What follows are calculated formation energy, elastic constant C13, elastic constant C33 and lattice parameter a for 6 crystals of space group P422 that contain sulfur. I did the calculations in UPET 0.3.1 at the PET-OMat-S level.

| crystal | formation energy (eV/atom) | C13 (GPa) | C33 (GPa) | a (Å) |
|---|---|---|---|---|
| TaVS8 | -0.4816 | 10.80 | 152.92 | 5.4423 |
| TaWS8 | -0.3534 | 17.49 | 166.31 | 5.5105 |
| TaNbS8 | -0.5501 | 17.65 | 142.69 | 5.5127 |
| ZrWS8 | -0.5292 | 14.29 | 144.40 | 5.5300 |
| TaSnS8 | -0.2595 | 13.41 | 78.90 | 5.5447 |
| TaSbS8 | -0.2338 | 8.52 | 98.76 | 5.5754 |

There is a loose tendency for crystals with a higher formation energy to have a lower elastic constant C13. Compare TaWS8 with TaVS8. The formation energy of TaWS8 is -0.3534 eV/atom, that of TaVS8 -0.4816 eV/atom, but the elastic constant C13 of TaWS8, 17.49 GPa, is higher than that of TaVS8, 10.80 GPa. Of all the crystals here, TaSbS8 has the highest formation energy, -0.2338 eV/atom, and TaNbS8 the lowest formation energy, -0.5501 eV/atom.